## Crystals of three elements: shear modulus, transverse speed of sound and maximum zone-centre phonon frequency without LO shift

This entry gives shear modulus, transverse speed of sound and maximum zone-centre phonon frequency without LO shift for 17 crystals of three elements. The values come from PBEsol calculations in VASP 6.6.1.

```
crystal      structure  shear modulus (GPa)  transverse speed of sound (km/s)  max. phonon at Γ, no LO shift (cm⁻¹)
Cs2PtS2           Immm                17.60                             1.680                                 346.2
LiMgP     half-Heusler                43.35                             4.722                                 347.5
BaNaP            P-62m                24.00                             2.496                                 208.1
VRuSi     half-Heusler                39.28                             2.418                                 291.9
Y2Sc3N5           R-3m               141.25                             5.253                                 603.2
Ge2PbC3           P3m1               104.23                             3.665                                 747.9
ScAlO3            C2/m                77.83                             4.682                                 772.1
LaZnPd2       P6_3/mmc                32.21                             1.914                                 192.7
Ga4Sb3P          P-43m                34.13                             2.527                                 305.9
MgTiSe3            R-3                27.26                             2.398                                 300.0
TiCoBi    half-Heusler                59.84                             2.451                                 241.2
RbInSe2           R-3m                19.19                             1.910                                 185.2
LiGa2Ni        Heusler                53.72                             2.794                                 428.4
ZnGa2Se4           I-4                26.30                             2.238                                 253.8
Rb2TeBr6         Fm-3m                 6.51                             1.245                                 197.2
ScSbO4            Cmmm                92.61                             4.155                                 755.2
Y2GaAg          P4/mmm                34.41                             2.288                                 157.0
```

ScAlO3 has the highest maximum zone-centre phonon frequency without LO shift in the table, 772.1 cm⁻¹. Y2GaAg has the lowest maximum zone-centre phonon frequency without LO shift, 157.0 cm⁻¹. There is a tendency here. Crystals with a higher transverse speed of sound usually have a higher maximum zone-centre phonon frequency without LO shift. Compare BaNaP with Cs2PtS2. BaNaP has the higher transverse speed of sound (2.496 km/s against 1.680 km/s), but its maximum zone-centre phonon frequency without LO shift is lower (208.1 cm⁻¹ against 346.2 cm⁻¹). LiMgP and Ge2PbC3 do not follow the trend either. The transverse speed of sound of LiMgP (4.722 km/s) is higher than that of Ge2PbC3 (3.665 km/s), but the maximum zone-centre phonon frequency without LO shift of LiMgP (347.5 cm⁻¹) is lower than the maximum zone-centre phonon frequency without LO shift of Ge2PbC3 (747.9 cm⁻¹). Mean maximum zone-centre phonon frequency without LO shift: 710.2 cm⁻¹ for the 3 crystals that contain scandium, 300.2 cm⁻¹ for the rest. LiMgP and ScAlO3 have nearly the same transverse speed of sound, 4.722 km/s and 4.682 km/s. Their maximum zone-centre phonon frequency without LO shift differs clearly: 347.5 cm⁻¹ for LiMgP, 772.1 cm⁻¹ for ScAlO3.